**Computed effective hole mass and band gap, crystals of three elements**

I ran WC calculations in PySCF for 11 crystals of three elements and collected their effective hole mass and band gap in the table below. Structure relaxation was done earlier, with r2SCAN.

| crystal | structure | hole mass (mₑ) | band gap (eV) |
|---|---|---|---|
| HfGeO3 | R3m | 1.41 | 3.551 |
| CsZnCl3 | cubic perovskite | 1.21 | 1.159 |
| HfSnO3 | R3m | 0.85 | 2.639 |
| HfPbO3 | cubic perovskite | 0.45 | 2.379 |
| HfSnO3 | cubic perovskite | 0.38 | 1.724 |
| InBN2 | P3m1 | 0.38 | 0.919 |
| B2PN | P3m1 | 0.33 | 0.404 |
| GaAlP2 | P3m1 | 0.29 | 1.325 |
| Al6As5P | Pm | 0.25 | 1.359 |
| ZnHgS2 | P6_3mc | 0.13 | 0.304 |
| GaAlSb2 | P3m1 | 0.08 | 0.342 |

Of all entries, HfGeO3 comes out with the largest effective hole mass (1.41 mₑ). The smallest effective hole mass is that of GaAlSb2, at 0.08 mₑ. Sorting by band gap roughly sorts by effective hole mass too, since larger band gaps tend to come with larger effective hole masses. HfSnO3 (cubic perovskite) and CsZnCl3 go against this. HfSnO3 (cubic perovskite) has the larger band gap of the two, 1.724 eV compared with 1.159 eV, but its effective hole mass, 0.38 mₑ, is smaller than the 1.21 mₑ of CsZnCl3. Likewise, Al6As5P does not follow the trend when set against InBN2: with 1.359 eV its band gap is larger than the 0.919 eV of InBN2, and still its effective hole mass is smaller (0.25 mₑ vs. 0.38 mₑ). Mean effective hole mass: 0.21 mₑ for the 3 crystals that contain aluminium, 0.64 mₑ for the others.